For 10 germanium vacancies in crystals that contain tin, the outward shift of the neighbours, density of states near the Fermi level and maximum shift of a host atom were computed at the LDA level with CP2K 2026.2. The values are given in the table.

| crystal | crystal structure | defect | mean outward shift of neighbours (Å) | DOS within 0.4 eV of the Fermi level (states/eV per atom) | max. shift of a host atom (Å) |
|---|---|---|---|---|---|
| GeSn3 | P2/m | Ge vacancy, cell of 31 atoms | -0.5 | 0.2 | 2.12 |
| Si4Ge5Sn | R3m | Ge vacancy (site 4 of 5), cell of 29 atoms | -0.6 | 0.2 | 2.08 |
| SiGe5Sn2 | R3m | Ge vacancy (site 1 of 5), cell of 31 atoms | -0.5 | 0.2 | 1.98 |
| Si5Ge3SnC3 | Cm | Ge vacancy (site 2 of 3), cell of 23 atoms | -0.5 | 0.2 | 1.79 |
| Ge3Sn | Cm | Ge vacancy (site 8 of 9), cell of 23 atoms | -0.3 | 0.2 | 0.54 |
| SiGeSn | P3m1 | Ge vacancy (next to 4 Sn), cell of 23 atoms | -0.3 | 0.3 | 0.45 |
| Si2GeSnC2 | Cm | Ge vacancy, cell of 35 atoms | -0.2 | 0.1 | 0.42 |
| Ge9Sn | R3m | Ge vacancy (site 8 of 9), cell of 29 atoms | -0.3 | 0.2 | 0.40 |
| Si3Ge4Sn | P3m1 | Ge vacancy (next to 1 Ge and 3 Sn), cell of 31 atoms | -0.4 | 0.2 | 0.37 |
| Si4Ge3Sn | P3m1 | Ge vacancy (next to 4 Si), cell of 31 atoms | -0.1 | 0.2 | 0.35 |

The outward shift of the neighbours ranged from -0.6 Å for the Ge vacancy in Si4Ge5Sn to -0.1 Å for the Ge vacancy in Si4Ge3Sn. The data showed a general tendency for the outward shift of the neighbours to be smaller where the maximum shift of a host atom was larger. The comparison of the Ge vacancy in Ge3Sn with the Ge vacancy in Si3Ge4Sn ran counter to this: a maximum shift of a host atom of 0.54 Å against 0.37 Å came with an outward shift of the neighbours of -0.3 Å against -0.4 Å, so the outward shift of the neighbours of the Ge vacancy in Ge3Sn was larger.